## Crystals of space group P6_3/mmc: Young's modulus, bulk modulus and band gap

Calculated Young's modulus, bulk modulus and band gap for 8 crystals of space group P6_3/mmc are given in the table. The calculations used AM05 as implemented in SIESTA.

```
crystal,Young's modulus (GPa),bulk modulus (GPa),band gap (eV)
C,1140,450,3.25
WN2,591,379,1.22
MoN2,541,350,1.15
ScN,193,171,0.33
Ge,119,69,0.00
NbP,115,147,0.00
ScSb,31,52,0.00
Sn,60,41,0.00
```

The band gap and the bulk modulus broadly rise together. Crystals with a larger band gap mostly also have a higher bulk modulus.

The band gaps from AM05 are, as a rule, underestimates of the measured values.